Computed band gap on the k-point mesh and net spin moment per atom across crystals of three elements

For 18 crystals of three elements, we calculated band gap on the k-point mesh and net spin moment per atom with r2SCAN, using VASP. The results are given in the following table. These calculations start from structures that had previously been relaxed with PBE+U. Gaps under 0.1 eV are given as zero.

| crystal | structure | gap on the k-point mesh (eV) | net moment per atom (μB) |
|---|---|---|---|
| Ta2Mn3O8 | C2/c | 3.1 | 0.00 |
| RbNiF3 | P6_3/mmc | 3.2 | 0.00 |
| MnAl2O4 | spinel | 3.1 | 0.00 |
| Cd4CoO5 | C2/m | 0.0 | 0.00 |
| Ni3AgF7 | Imma | 1.5 | 0.00 |
| Ba2CoO3 | C2/c | 1.5 | 0.00 |
| BaV2O4 | Pca2_1 | 0.6 | 0.00 |
| V2Sb2O7 | Imma | 0.0 | 0.00 |
| NiAs3O9 | Cc | 0.2 | 0.08 |
| MgNi6O8 | P-1 | 0.0 | 0.13 |
| Ca2Mn7F18 | P-1 | 3.1 | 0.18 |
| Ga4Ni2O9 | Pbam | 0.0 | 0.25 |
| MnI3O9 | P2_1 | 0.9 | 0.31 |
| CdNiF4 | I4/mcm | 2.2 | 0.33 |
| Na3CrO3 | P2_13 | 0.8 | 0.43 |
| Nb4Co3O13 | R3m | 1.6 | 0.45 |
| FeSiO3 | C2/c | 0.9 | 0.80 |
| Rb2Cr4O7 | Cm | 0.4 | 0.92 |

In this table, the net spin moment per atom and the band gap on the k-point mesh show no clear relation to each other.